**Computed minimum direct gap, lattice parameter a and density across crystals of space group P4/nmm that contain oxygen**

Using CP2K 2026.2 with LDA, we computed the minimum direct gap, lattice parameter a and density for a set of 15 crystals of space group P4/nmm that contain oxygen, listed in the table that follows. The mean atomic mass in the table is not a calculated result but follows directly from each formula.

| crystal | minimum direct gap (eV) | a (Å) | mean atomic mass (u) | density (g/cm³) |
|---|---|---|---|---|
| MgSn2O3 | 1.3 | 3.87 | 51.6 | 5.13 |
| ZrSO | 0.6 | 3.54 | 46.4 | 5.87 |
| BiIO | 1.7 | 3.97 | 117.3 | 8.19 |
| GeO | 1.7 | 3.53 | 44.3 | 5.62 |
| CdSnO2 | 1.1 | 3.97 | 65.8 | 7.05 |
| ZnSnO2 | 1.4 | 3.82 | 54.0 | 6.32 |
| CuBiSeO | 0.3 | 3.88 | 91.9 | 9.10 |
| BiClO | 2.7 | 3.88 | 86.8 | 8.00 |
| LaBiS2O | 0.8 | 3.99 | 85.6 | 6.48 |
| GeSnO2 | 1.9 | 3.66 | 55.8 | 6.22 |
| LaIO | 3.6 | 4.10 | 93.9 | 6.23 |
| KLaTiO4 | 2.5 | 3.78 | 41.4 | 5.08 |
| BiBrO | 2.2 | 3.92 | 101.6 | 8.42 |
| MgCdO2 | 1.5 | 3.18 | 42.2 | 6.22 |
| BiOF | 3.0 | 3.72 | 81.3 | 9.56 |

LaIO stands out with the largest minimum direct gap in the table (3.6 eV), and CuBiSeO has the smallest minimum direct gap (0.3 eV). Sorting by minimum direct gap leaves the mean atomic mass without a clear pattern. A clean group trend shows up in BiClO 2.7 eV, BiBrO 2.2 eV, BiIO 1.7 eV. As one element moves down its group, the minimum direct gap goes down each time.